Elastic constant C44, density and shear modulus across crystals that contain cobalt

I ran PBEsol calculations in SIESTA for 11 crystals that contain cobalt, and the table collects their elastic constant C44, density and shear modulus. I took the mean atomic mass straight from the formula, not from the calculations.

| crystal | C44 (GPa) | density (g/cm³) | shear modulus (GPa) | mean atomic mass (u) |
|---|---|---|---|---|
| CoSi2 (fluorite) | 91 | 5.050 | 72.9 | 38.4 |
| ZnCoSeO (P3m1) | 11 | 5.745 | 15.0 | 54.8 |
| VCoSi (half-Heusler) | 126 | 5.894 | 117.7 | 46.0 |
| TiAlCoCu (P4mm) | 102 | 6.475 | 71.4 | 49.3 |
| TiAlFeCo (F-43m) | 146 | 6.629 | 141.4 | 47.4 |
| CoPdSeO (R3m) | 26 | 7.839 | 34.6 | 65.1 |
| TiInFeCo (F-43m) | 105 | 8.587 | 95.5 | 69.4 |
| CoGe (CsCl type) | 34 | 9.062 | 33.8 | 65.8 |
| CoGe (P2_13) | 96 | 9.086 | 91.6 | 65.8 |
| HfCoSi (half-Heusler) | 39 | 9.369 | 50.7 | 88.5 |
| TaCo2Rh (P4/mmm) | 203 | 13.307 | 153.8 | 100.4 |

The highest elastic constant C44 in the table belongs to TaCo2Rh (203 GPa), the lowest to ZnCoSeO (11 GPa). Crystals with a higher shear modulus mostly have a higher elastic constant C44 as well, though not in every case. CoSi2 does not fit the trend. Compared with TiAlCoCu, its shear modulus is higher (72.9 GPa against 71.4 GPa), while its elastic constant C44 is lower (91 GPa against 102 GPa).